The density, mean nearest-neighbour distance and net spin moment per atom given here for 12 crystals of three elements are calculated values (LDA, GPAW).

| crystal | structure | density (g/cm³) | mean nearest-neighbour distance (Å) | net moment per atom (μB) |
|---|---|---|---|---|
| Fe3RhN | Pm-3m | 9.253 | 2.01 | 1.24 |
| CsMnF3 | cubic perovskite | 5.383 | 2.29 | 1.00 |
| Co2CuAg | Pmm2 | 10.075 | 2.47 | 0.79 |
| Zr2Fe3Ge | P6_3/mmc | 8.509 | 2.54 | 0.61 |
| MnGaSn | P4/nmm | 8.323 | 2.57 | 0.53 |
| MnAl2Ni | P4/mmm | 5.912 | 2.47 | 0.48 |
| Co3Au3Sn2 | R3m | 12.814 | 2.55 | 0.46 |
| VNiSi | half-Heusler | 5.891 | 2.33 | 0.26 |
| MnCoNi2 | C2/m | 9.675 | 2.39 | 0.21 |
| AlFe2Sn | Heusler | 8.493 | 2.54 | 0.02 |
| CeB3C3 | R3m | 5.367 | 1.66 | 0.00 |
| ReMoTe4 | P-6m2 | 9.240 | 2.67 | 0.00 |

No clear relation between the net spin moment per atom and the mean nearest-neighbour distance is apparent in this table. Measured volumes are generally slightly larger than those from LDA, and measured densities slightly lower.